**Crystals of space group P2_1/m that contain oxygen, lattice parameter c, mean nearest-neighbour distance and electronic permittivity**

Values for lattice parameter c, mean nearest-neighbour distance and electronic permittivity of 7 crystals of space group P2_1/m that contain oxygen come from r2SCAN calculations run in the unnamed plane-wave code.

```
crystal,c (Å),mean nearest-neighbour distance (Å),electronic relative permittivity
NaHO,5.7512,1.4033,2.235
Sc2Si2O7,7.0500,1.6909,3.480
CsPH2O4,7.8834,1.4674,2.337
Y2Si2O7,7.3418,1.7248,3.099
CsAsH2O4,7.9081,1.4935,2.481
Lu2Si2O7,7.2552,1.7150,3.165
La2Si2O7,7.6144,1.7582,3.144
```

The electronic permittivity and the mean nearest-neighbour distance tend to move together: higher electronic permittivity, larger mean nearest-neighbour distance. An exception: Sc2Si2O7 has a higher electronic permittivity than Y2Si2O7 (3.480, 3.099), and still its mean nearest-neighbour distance is smaller (1.6909 Å, 1.7248 Å).